### Calculated electron affinity, ionisation energy and minimum direct gap of films with (11-20) faces

For 9 films with (11-20) faces, the electron affinity, ionisation energy and minimum direct gap have been calculated with LDA, using SIESTA 5.4.2. The results are collected in the table below. Before the present calculations, r2SCAN had been used to relax the crystal structures.

| crystal | crystal structure | film | electron affinity (eV) | ionisation energy (eV) | minimum direct gap (eV) |
|---|---|---|---|---|---|
| Na2PdC2(11-20) | P-3m1 | 8.9 Å | 3.1 | 3.8 | 0.716 |
| SiGe(11-20) | wurtzite | 9.9 Å, H-capped | 3.3 | 4.7 | 1.814 |
| ScInCu2O4(11-20) | P-3m1 | 8.1 Å | 4.1 | 4.7 | 0.675 |
| Si(11-20) | R-3 | 7.0 Å, H-capped | 3.7 | 4.9 | 1.413 |
| Zr2HfS6(11-20) | P-3m1 | 9.4 Å | 5.1 | 5.2 | 0.449 |
| Al3Ga2As5(11-20) | R3m | 4.0 Å | 3.7 | 5.6 | 1.980 |
| ZnCdTe2(11-20) | P3m1 | 8.8 Å | 3.8 | 5.6 | 1.831 |
| ScInO3(11-20) | R3m | 3.4 Å | 3.8 | 5.9 | 2.089 |
| YAlO3(11-20) | R-3c | 5.3 Å | 2.5 | 6.5 | 4.077 |

The values of ionisation energy are bounded by those of YAlO3(11-20) and Na2PdC2(11-20), at 6.5 eV and 3.8 eV respectively. In general, the higher the ionisation energy, the larger the minimum direct gap, with some exceptions. The comparison of Zr2HfS6(11-20) with SiGe(11-20) runs against this tendency. Although the ionisation energy of Zr2HfS6(11-20) is higher, at 5.2 eV compared with 4.7 eV, its minimum direct gap of 0.449 eV is smaller than the 1.814 eV of SiGe(11-20). Averaged over the 3 crystals that contain oxygen, the ionisation energy is 5.7 eV. For the remaining crystals the mean is 5.0 eV.